## Calculated work function and net spin moment per atom of films with (10-10) faces

The work function and net spin moment per atom reported here for 6 films with (10-10) faces are calculated values. They were obtained with VASP 6.6.1, using r2SCAN+rVV10. The structures used here were obtained from a previous relaxation with PBEsol.

| crystal | crystal structure | film | work function (eV) | net moment per atom (μB) |
|---|---|---|---|---|
| Cr3Te2S(10-10) | – | 10 Å, S at the surface | 4.65 | 2.0 |
| Cr3Te2Se(10-10) | – | 10 Å, Se at the surface | 4.68 | 2.0 |
| CrTe(10-10) | – | 10 Å, Te at the surface | 4.63 | 2.0 |
| FePd(10-10) | NiAs type | 9.3 Å | 4.77 | 1.7 |
| CrSb(10-10) | NiAs type | 6.8 Å | 5.07 | 1.5 |
| Ni(10-10) | hcp | 10.6 Å | 4.86 | 0.7 |

In general, a larger net spin moment per atom is accompanied by a smaller work function. This trend is not followed by CrSb(10-10) and Ni(10-10). For CrSb(10-10), the net spin moment per atom is 1.5 μB and the work function is 5.07 eV, while for Ni(10-10) they are 0.7 μB and 4.86 eV. Thus the net spin moment per atom of CrSb(10-10) is larger, but its work function is larger. A mean net spin moment per atom of 2.0 μB is obtained for the 3 crystals that contain tellurium, compared with 1.3 μB for the rest.